HSE06 calculations in VASP 6.6.1 give the change in volume per atom, distance to the site's neighbours and gap between filled and empty levels shown below for 9 point defects in crystals that contain oxygen.

\begin{tabular}{lrrrrr}
\hline
crystal & crystal structure & defect & change in volume (\%) & mean distance to neighbours (Å) & gap between filled and empty levels (eV) \\
\hline
Ta2O5 & Pmmn & 25\% Cr & -3.60 & 1.92 & 2.11 \\
TiO2 & I4\_1/amd & 25\% Pd & 0.81 & 1.97 & 2.72 \\
ZnSiO3 & R3m & 16.7\% N & 1.04 & 1.81 & 1.64 \\
MgO & rock salt & Ga-doped, cell of 32 atoms & 2.09 & 2.19 & 0.51 \\
SnO2 & P4\_2/mnm & Ge-doped, cell of 24 atoms & 6.85 & 2.30 & 0.72 \\
MgAl2O4 & Cmcm & 6.25\% S & 7.68 & 2.22 & 5.48 \\
SrSnO3 & Imma & 16.7\% S & 12.20 & 2.48 & 2.23 \\
GeO2 & P3\_121 & 16.7\% Se & 20.52 & 2.31 & 3.24 \\
Sr2TaAlO6 & Fm-3m & 16.7\% S & 29.52 & 2.54 & 5.13 \\
\hline
\end{tabular}

With 29.52 %, Sr2TaAlO6 with 16.7% S tops the table in change in volume per atom. At the bottom is Ta2O5 with 25% Cr, with -3.60 %. A larger distance to the site's neighbours mostly goes with a larger change in volume per atom. An exception: Ta2O5 with 25% Cr has the larger distance to the site's neighbours (1.92 Å against 1.81 Å for ZnSiO3 with 16.7% N) but a smaller change in volume per atom (-3.60 % against 1.04 %). The distance to the site's neighbours of Ge-doped SnO2 (2.30 Å) is close to that of GeO2 with 16.7% Se (2.31 Å), while the changes in volume per atom differ clearly (6.85 % and 20.52 %).